This report covers 16 crystals of three elements. Their density and volume per atom were obtained from PBE calculations carried out with VASP. The mean atomic mass is included for reference and is simply worked out from the formula of each crystal. With PBE, calculated volumes usually come out a little larger than measured, so the densities are a little too low.

```
crystal,density (g/cm³),volume per atom (Å³),mean atomic mass (u)
Li3Mg3H2 (R-3m),1.14,17.4,12
Co2NiSi6 (P-3m1),4.92,12.9,38
Y2SiF2 (P-3m1),4.30,18.9,49
InAgF2 (P-3m1),5.88,18.4,65
HfNbTe4 (P-3m1),8.87,24.4,130
GaBAs4 (F-43m),5.22,20.1,63
Bi2Te2O3 (Cmm2),7.20,23.8,103
TiIn2Te3 (P6/mmm),5.16,35.4,110
Mg2ZnO3 (I-4m2),3.66,12.3,27
Na3RuOs (P6/mmm),4.02,29.7,72
Ga3PN2 (P3m1),5.10,14.6,45
YAl5N6 (P31m),3.65,11.7,26
Hf3TiO3 (P4mm),11.23,13.3,90
MgSnO2 (Pm),4.06,17.9,44
Be3PdP3 (Pm-3m),3.51,15.3,32
BeCd3S4 (P-4m2),4.36,22.6,59
```

Hf3TiO3 has the highest density in the table, at 11.23 g/cm³, and Li3Mg3H2 has the lowest density, at 1.14 g/cm³. The mean atomic mass and the density broadly move together here. Where the mean atomic mass is higher, the density is mostly higher too. An example that breaks the trend is Na3RuOs, which has a higher mean atomic mass than Ga3PN2 (72 u and 45 u) but a density that is lower (4.02 g/cm³ and 5.10 g/cm³). The atoms of Na3RuOs occupy 29.7 Å³ each on average, against 14.6 Å³ for Ga3PN2. That extra room is enough to make Na3RuOs less dense, despite its heavier atoms. The mean density is 2.95 g/cm³ among the 3 crystals that contain magnesium and 5.65 g/cm³ among the rest.